Calculated Poisson's ratio and elastic constant C13 of crystals of space group P4/mmm

For 16 crystals of space group P4/mmm, the Poisson's ratio and elastic constant C13 were calculated with PBE. The program used was GPAW. The table below shows the results.

| crystal | Poisson's ratio | C13 (GPa) |
|---|---|---|
| CuAgCl2 | 0.4402 | 45 |
| CuAu | 0.3837 | 126 |
| Al3Co | 0.3728 | 63 |
| TaCu | 0.3573 | 140 |
| CoRuSi2 | 0.3505 | 153 |
| NaAgCl2 | 0.3472 | 24 |
| YHF2 | 0.3101 | 7 |
| V2SiC | 0.2999 | 79 |
| Ga2Co | 0.2924 | 86 |
| NaBi | 0.2792 | 13 |
| CuSnPF | 0.2733 | 35 |
| HfAl | 0.2637 | 81 |
| Pb2TeS | 0.2516 | 10 |
| MgSnTe2 | 0.2477 | 12 |
| HfCrN2 | 0.2298 | 99 |
| NbVC2 | 0.2188 | 119 |

CuAgCl2 has the highest Poisson's ratio, 0.4402. NbVC2 has the lowest, 0.2188. Knowing the Poisson's ratio of a crystal in this table does not tell us much about its elastic constant C13.